The table below lists 6 films that contain antimony with their electron affinity, surface energy, minimum direct gap and ionisation energy. All values were calculated with PBE in GPAW.

\begin{tabular}{lrrrrrr}
\hline
crystal & crystal structure & film & electron affinity (eV) & surface energy (J/m²) & minimum direct gap (eV) & ionisation energy (eV) \\
\hline
Al3Ga2SbAs4(11-20) & R3m & 6.2 Å & 4.846 & 0.6 & 0.294 & 5.127 \\
In5SbAs2P2(100) & Imm2 & 8.7 Å & 4.020 & 0.5 & 0.931 & 4.950 \\
AlInSbAs(11-20) & R3m & 8.7 Å & 3.983 & 0.3 & 1.031 & 4.903 \\
BiSbTe2Se(010) & Cm & 8.5 Å & 4.088 & 0.2 & 1.157 & 5.064 \\
BiSb3Te5Se(010) & Cm & 8.5 Å & 4.010 & 0.2 & 1.042 & 4.941 \\
BiSbO4(010) & Cmmm & 7.4 Å & 4.513 & 0.2 & 2.131 & 6.160 \\
\hline
\end{tabular}

If you take only the 3 crystals that contain bismuth, the mean surface energy is 0.2 J/m², compared with 0.5 J/m² for the rest. In most cases, the crystal with the higher surface energy has the smaller minimum direct gap.